Results for crystals of three elements: Poisson's ratio, elastic constant C44 and volume per atom

Calculations with PET-OMat-S in UPET 0.3.1 gave the Poisson's ratio, elastic constant C44 and volume per atom of 12 crystals of three elements, which are listed in the table.

```
crystal                     Poisson's ratio  C44 (GPa)  volume per atom (Å³)
Nb2CrN3 (P-6m2)                        0.26      111.8                  10.3
HfTi2N3 (I4/mmm)                       0.26      116.0                  10.4
Ta2VC3 (P-3m1)                         0.24      216.3                  10.5
CoRuSi2 (P4/mmm)                       0.32       87.9                  11.8
Hf5SiN8 (F-43m)                        0.31       93.2                  12.5
YAl8Ni4 (I4/mmm)                       0.22       66.0                  14.4
Zr3CN (R3c)                            0.27       95.5                  15.0
FeRu2Sn (Heusler)                      0.32      102.0                  15.1
NbW2Mo (P4mm)                          0.32       87.2                  16.5
FeCo3Se8 (R-3)                         0.24       76.5                  16.6
La2TeS2 (P-3m1)                        0.32       28.9                  30.5
CsPbCl3 (cubic perovskite)             0.31        5.3                  37.7
```

Where the elastic constant C44 was higher, the volume per atom was usually smaller. An exception appeared between FeRu2Sn and CoRuSi2. The elastic constant C44 was 102.0 GPa for FeRu2Sn and 87.9 GPa for CoRuSi2, but the volume per atom was 15.1 Å³ and 11.8 Å³, so the volume per atom of FeRu2Sn was larger. The volume per atom was largest for CsPbCl3, with 37.7 Å³, and smallest for Nb2CrN3, with 10.3 Å³.